# Table of density and mean nearest-neighbour distance for crystals that contain mercury

This page collects the density and mean nearest-neighbour distance of 13 crystals that contain mercury, as calculated with PET-OMat-S+D3(BJ) in UPET. No calculation is needed for the mean atomic mass, which is fixed by the chemical formula.

| crystal | structure | density (g/cm³) | mean atomic mass (u) | mean nearest-neighbour distance (Å) |
|---|---|---|---|---|
| Cd2HgTe3 | P3m1 | 6.41 | 134.70 | 2.83 |
| Cd3HgTe4 | P-43m | 6.24 | 131.03 | 2.83 |
| Cd3HgTe4 | Cm | 6.25 | 131.03 | 2.83 |
| HgSe | wurtzite | 7.85 | 139.78 | 2.68 |
| Na4HgP2 | R-3m | 3.35 | 50.64 | 2.67 |
| Cd3HgSe4 | Cm | 6.12 | 106.71 | 2.66 |
| Hg2SeS | Pmn2_1 | 7.67 | 128.05 | 2.59 |
| Cd3HgS4 | Cm | 5.44 | 83.26 | 2.54 |
| Mg2Hg2Se3S | Fmm2 | 5.60 | 89.85 | 2.52 |
| Mg3HgSe2S2 | Cm | 4.14 | 61.95 | 2.48 |
| Hg4SeS3 | Pm | 8.13 | 122.19 | 2.41 |
| ZnHgO2 | P3m1 | 8.43 | 74.49 | 2.03 |
| Hg2SO4 | P2/c | 6.78 | 71.03 | 1.70 |

Broadly speaking, crystals whose mean nearest-neighbour distance is larger mostly have a higher mean atomic mass too. This does not hold for Na4HgP2 and Hg4SeS3. The mean nearest-neighbour distance of Na4HgP2 is larger (2.67 Å against 2.41 Å), but its mean atomic mass of 50.64 u is lower than the 122.19 u of Hg4SeS3. Replacing one element by the one below it in its group gives the series Cd3HgS4 2.54 Å, Cd3HgSe4 2.66 Å, Cd3HgTe4 (Cm) 2.83 Å, and the mean nearest-neighbour distance rises each time. The mean nearest-neighbour distance of HgSe and of Na4HgP2 is nearly identical, at 2.68 Å and 2.67 Å, yet the mean atomic mass is 139.78 u for HgSe and 50.64 u for Na4HgP2.